## Distance to the site's neighbours and change in volume per atom in point defects in crystals that contain cadmium

This table covers 10 point defects in crystals that contain cadmium. Its columns give the distance to the site's neighbours and change in volume per atom. The numbers come from LDA calculations run in SIESTA.

| crystal | crystal structure | defect | mean distance to neighbours (Å) | change in volume (%) |
|---|---|---|---|---|
| MgZn2CdS4 | Amm2 | Bi-doped, cell of 32 atoms | 2.7743 | 2.66 |
| HgCdTe2 | R3m | Ga-doped, cell of 28 atoms | 2.7102 | -0.35 |
| Zn3Cd2Te5 | I-4m2 | 10% I | 2.8824 | 2.82 |
| MgCdI2Br2 | Pmm2 | Se-doped, cell of 24 atoms | 2.5587 | -2.03 |
| CdTe | R3m | 25% Cl, +1% biaxial strain in the (111) plane | 2.7459 | -1.33 |
| CdCu2SnTe4 | I-42m | Ag-doped, cell of 32 atoms | 2.7099 | 1.32 |
| Cd5Se2S3 | R3m | 16.7% Cl | 2.7298 | 2.63 |
| CdP2 | Pna2_1 | Zn-doped, cell of 24 atoms | 2.3991 | -1.86 |
| Cd3TeSeS | P3m1 | Bi-doped, −1.5% biaxial strain in the (0001) plane, cell of 24 atoms | 2.7862 | 0.97 |
| CdHgTeS | R3m | Cu-doped, cell of 28 atoms | 2.4550 | -2.47 |

Let us start with the change in volume per atom. Zn3Cd2Te5 with 10% I has the largest change in volume per atom in the table, at 2.82 %. Cu-doped CdHgTeS has the smallest, at -2.47 %. A pattern appears when we sort by change in volume per atom. As the change in volume per atom becomes larger, the distance to the site's neighbours mostly becomes larger. Some crystals may break the pattern. Here is one exception. The change in volume per atom of Ag-doped CdCu2SnTe4 is 1.32 %, and that of CdTe with 25% Cl is -1.33 %. So Ag-doped CdCu2SnTe4 has the larger change in volume per atom. But the distance to the site's neighbours of Ag-doped CdCu2SnTe4 is smaller: 2.7099 Å, compared with 2.7459 Å for CdTe with 25% Cl.